The following table holds calculated values. It gives the shear modulus and formation energy for 14 crystals of four elements. The calculations used PET-OMAD-S in UPET.

```json
[
  {"crystal": "Na4Mg3ZnAs4", "structure": "I-42m", "shear modulus (GPa)": 20, "formation energy (eV/atom)": -0.57},
  {"crystal": "Sc4Al3InN8", "structure": "P2/m", "shear modulus (GPa)": 150, "formation energy (eV/atom)": -1.40},
  {"crystal": "ZrHf2CN2", "structure": "C2/m", "shear modulus (GPa)": 158, "formation energy (eV/atom)": -1.70},
  {"crystal": "ZrTiTa2W2", "structure": "Pmma", "shear modulus (GPa)": 63, "formation energy (eV/atom)": 0.17},
  {"crystal": "Zr2Hf2CN3", "structure": "I4/mmm", "shear modulus (GPa)": 154, "formation energy (eV/atom)": -1.75},
  {"crystal": "BaLaAl2Si2", "structure": "P6mm", "shear modulus (GPa)": 33, "formation energy (eV/atom)": -0.38},
  {"crystal": "NbVAsP", "structure": "Imm2", "shear modulus (GPa)": 95, "formation energy (eV/atom)": -0.83},
  {"crystal": "Ga4In3Sb2As5", "structure": "R3m", "shear modulus (GPa)": 26, "formation energy (eV/atom)": -0.17},
  {"crystal": "Zn6Te4SeS", "structure": "C222", "shear modulus (GPa)": 25, "formation energy (eV/atom)": -0.49},
  {"crystal": "YAl2Ga3N6", "structure": "Cm", "shear modulus (GPa)": 69, "formation energy (eV/atom)": -0.98},
  {"crystal": "HfTiSiGe", "structure": "Pmm2", "shear modulus (GPa)": 47, "formation energy (eV/atom)": -0.53},
  {"crystal": "PdPtSiGe", "structure": "Pc", "shear modulus (GPa)": 53, "formation energy (eV/atom)": -0.60},
  {"crystal": "TiAlWC", "structure": "P6_3mc", "shear modulus (GPa)": 115, "formation energy (eV/atom)": -0.51},
  {"crystal": "MgScZr6Si8", "structure": "C2", "shear modulus (GPa)": 78, "formation energy (eV/atom)": -0.87}
]
```

No crystal in the table has a shear modulus above that of ZrHf2CN2, which is 158 GPa. None has a shear modulus below that of Na4Mg3ZnAs4, which is 20 GPa. Where the formation energy is higher, the shear modulus is usually lower. ZrTiTa2W2 and Na4Mg3ZnAs4 form an exception. ZrTiTa2W2 has the higher formation energy of the two, with 0.17 eV/atom against -0.57 eV/atom. Its shear modulus, however, is higher, with 63 GPa against 20 GPa. The comparison of TiAlWC with YAl2Ga3N6 also runs against the tendency. The formation energy is -0.51 eV/atom for TiAlWC and -0.98 eV/atom for YAl2Ga3N6, so it is higher for TiAlWC. The shear modulus is 115 GPa for TiAlWC and 69 GPa for YAl2Ga3N6, so it is higher for TiAlWC. Consider the 3 crystals that contain carbon. Their shear modulus has a mean of 142 GPa. The other crystals have a mean shear modulus of 60 GPa.